## Computed volume per atom, formation energy and maximum atomic spin moment for crystals of space group Cc

The table below lists the volume per atom, formation energy and maximum atomic spin moment of 14 crystals of space group Cc, calculated with PBE+U in VASP. The mean atomic mass is not a calculated result. It follows directly from the formula.

| crystal | volume per atom (Å³) | formation energy (eV/atom) | max. spin moment of an atom (μB) | mean atomic mass (u) |
|---|---|---|---|---|
| KNi4SbO7 | 12.8 | -1.42 | 1.79 | 39.0 |
| Sr3CoPtO6 | 14.0 | -2.33 | 2.69 | 55.7 |
| CaFe2SiO6 | 12.0 | -2.53 | 4.28 | 27.6 |
| Na2Cr2Al2O7 | 13.8 | -2.45 | 2.95 | 24.3 |
| Fe3AgF10 | 15.7 | -2.27 | 4.37 | 33.2 |
| Ba2VOF6 | 15.9 | -3.72 | 1.04 | 45.6 |
| Sr2VOF6 | 14.0 | -3.68 | 1.03 | 35.6 |
| Ca2VOF6 | 14.4 | -3.63 | 1.04 | 26.1 |
| KNa5NiO4 | 14.5 | -1.34 | 1.72 | 25.2 |
| CsNi4SbO7 | 13.2 | -1.38 | 1.79 | 46.3 |
| YV3ZnO8 | 12.2 | -2.69 | 1.85 | 33.5 |
| V2CoO5 | 10.6 | -2.18 | 2.68 | 30.1 |
| Na4FeO3 | 15.5 | -1.55 | 3.69 | 24.5 |
| Rb2CoP2O7 | 18.5 | -2.50 | 2.72 | 33.7 |

Rb2CoP2O7 has the largest volume per atom, 18.5 Å³, and V2CoO5 the smallest, 10.6 Å³. The formation energy does not follow the volume per atom in any clear way here. Not every group series is steady: Ca2VOF6 14.4 Å³, Sr2VOF6 14.0 Å³, Ba2VOF6 15.9 Å³. Here the volume per atom neither rises nor falls all the way. Compare Fe3AgF10 and Ba2VOF6: the volume per atom is almost equal (15.7 Å³ against 15.9 Å³), while the formation energy is -2.27 eV/atom against -3.72 eV/atom.